Computed formation energy and volume per atom for a set of crystals that contain germanium

Listed below are the formation energy and volume per atom of 10 crystals that contain germanium, as obtained from calculations at the PBEsol+D3(BJ) level with VASP.

```
crystal            formation energy (eV/atom)  volume per atom (Å³)
SiGe8Sn (Cm)                             0.03                  23.2
Mg3ZnGe2O8 (R-3m)                       -2.28                  10.1
SiGe2Sn3 (P3m1)                          0.07                  27.5
SiGe2Pb3 (P3m1)                          0.42                  30.4
ZnIn2GeO6 (P-6m2)                       -1.56                  11.8
Ge7Sn (Pmm2)                             0.03                  23.9
ZnGeN2 (P-6m2)                           0.55                  12.3
SiGe7 (Pmm2)                             0.01                  22.1
GeO2 (R32)                              -1.56                  19.0
SiGeSn2O8 (Immm)                        -2.05                  10.3
```

Of all entries, ZnGeN2 has the highest formation energy and Mg3ZnGe2O8 the lowest formation energy, at 0.55 eV/atom and -2.28 eV/atom respectively. A positive relation between volume per atom and formation energy is apparent. Crystals whose volume per atom is larger generally have a higher formation energy, though not in every case.

An exception is Ge7Sn. Its volume per atom (23.9 Å³) is larger than that of ZnGeN2 (12.3 Å³), yet its formation energy, 0.03 eV/atom, is lower than the 0.55 eV/atom of ZnGeN2. The mean formation energy is -1.86 eV/atom for the 4 entries that contain oxygen and 0.18 eV/atom for all other entries.